For 11 crystals of space group R3m we compute the volume per atom, density and band gap with PBEsol, using SIESTA, and collect the results in the table below.

```
crystal      volume per atom (Å³)  density (g/cm³)  band gap (eV)
Bi3As5                     26.825            7.750          0.000
HgCdTe2                    35.138            6.713          0.000
HfVSiC                     13.345            8.384          0.000
Zn4SnO5                    12.854            5.946          0.000
Zr2Hf2N3                   13.301           10.370          0.000
Zn4Te3Se                   27.321            5.495          0.721
KLaAsCl                    31.137            3.845          1.795
Li3Ag2BrCl4                23.345            3.260          1.960
Al3Ga2N5                   10.928            4.413          2.910
NaHO                        9.818            2.255          3.410
Ba2ClF3                    23.675            4.291          5.997
```

A mean band gap of 3.251 eV characterizes the 3 crystals that contain chlorine, compared with 0.880 eV for the others. A higher density tends to go with a smaller band gap in this table. One exception concerns Al3Ga2N5 and KLaAsCl: Al3Ga2N5 has the higher density, 4.413 g/cm³ compared with 3.845 g/cm³, but its band gap, 2.910 eV, is larger than the 1.795 eV of KLaAsCl. Ba2ClF3 and Li3Ag2BrCl4 form a further exception. Ba2ClF3 has the higher density (4.291 g/cm³ against 3.260 g/cm³), but its band gap of 5.997 eV is larger than the 1.960 eV of Li3Ag2BrCl4.